# Mean nearest-neighbour distance, formation energy and density of states near the Fermi level of crystals of space group R-3m

Below are 9 crystals of space group R-3m with their mean nearest-neighbour distance, formation energy and density of states near the Fermi level. We computed them with SCAN, using VASP. Unlike the other columns, the mean atomic mass follows directly from the formula.

```
crystal  mean nearest-neighbour distance (Å)  formation energy (eV/atom)  mean atomic mass (u)  DOS within 0.2 eV of the Fermi level (states/eV per atom)
Sc2GeTe                                 2.79                       -1.14                  72.5                                                       0.15
HfTiC2                                  2.22                       -1.03                  62.6                                                       0.13
TiAl                                    2.84                       -0.22                  37.4                                                       1.05
ZrMoSi2                                 2.54                       -0.21                  60.8                                                       0.58
VMoC2                                   2.11                       -0.20                  42.7                                                       0.55
IrRu                                    2.64                       -0.04                 146.6                                                       0.81
RhIr                                    2.67                       -0.04                 147.6                                                       1.01
PtIr                                    2.70                        0.10                 193.7                                                       1.13
InBi                                    3.45                        0.14                 161.9                                                       0.57
```

A higher formation energy tends to go with a higher mean atomic mass. VMoC2 is an exception. Its formation energy is higher than that of Sc2GeTe (-0.20 eV/atom against -1.14 eV/atom), but its mean atomic mass is lower (42.7 u against 72.5 u).

For the 3 crystals that contain iridium, the formation energy averages 0.01 eV/atom. The remaining crystals average -0.44 eV/atom. Across the table, the formation energy ranges from -1.14 eV/atom for Sc2GeTe to 0.14 eV/atom for InBi.